Table of maximum atomic spin moment and band gap for crystals of 5 elements

For 11 crystals of 5 elements, we calculated the maximum atomic spin moment and band gap with r2SCAN, running GPAW 26.7.0. Here is what came out.

```
crystal                 max. spin moment of an atom (μB)  band gap (eV)
MnH4BrClO2 (Cm)                                     4.45            3.0
BaSrNiWO6 (F-43m)                                   1.73            2.7
SrNiWPbO6 (F-43m)                                   1.72            2.6
Mg4Zn2CoNiF16 (P-1)                                 2.69            2.0
ZrFePbBiO6 (Imm2)                                   4.01            1.7
BaLaTiFeO6 (F-43m)                                  4.06            1.0
HfTiNbMoO8 (P2)                                     2.27            0.3
TiTaNbVO8 (Pm)                                      2.03            0.0
MnGeSb2TeSe4 (Cm)                                   4.32            0.0
MnCu4HgGe2Te8 (Amm2)                                4.25            0.0
Ba4TiTa2FeO12 (I4/mmm)                              3.80            0.0
```

At the top end of the maximum atomic spin moment column is MnH4BrClO2 (4.45 μB), and at the bottom end is SrNiWPbO6 (1.72 μB). We see no clear relation between the band gap and the maximum atomic spin moment in this table. Averaged over the 3 crystals that contain nickel, the maximum atomic spin moment is 2.05 μB. The other crystals average 3.65 μB.